## Notes on crystals with the fcc structure: lattice parameter a and product of resistivity and mean free path

Below are 7 crystals with the fcc structure. For each, the lattice parameter a and product of resistivity and mean free path were calculated with PW91, using VASP.

```
crystal   a (Å)  resistivity × mean free path (×10⁻¹⁶ Ω m²)
Ca       5.5078                                      12.016
Li       4.3326                                       9.402
Au       4.1653                                       8.704
Pt       3.9805                                       3.629
Pd       3.9453                                       4.357
Rh       3.8364                                       3.272
Cu       3.6357                                       6.780
```

The product of resistivity and mean free path spans a range from 3.272 ×10⁻¹⁶ Ω m² for Rh to 12.016 ×10⁻¹⁶ Ω m² for Ca. On the whole, the lattice parameter a is larger where the product of resistivity and mean free path is larger. This is a tendency, not a law. Not every pair follows this. Cu has a product of resistivity and mean free path of 6.780 ×10⁻¹⁶ Ω m², and Pt one of 3.629 ×10⁻¹⁶ Ω m². The lattice parameter a of Cu is smaller, however, at 3.6357 Å compared with 3.9805 Å.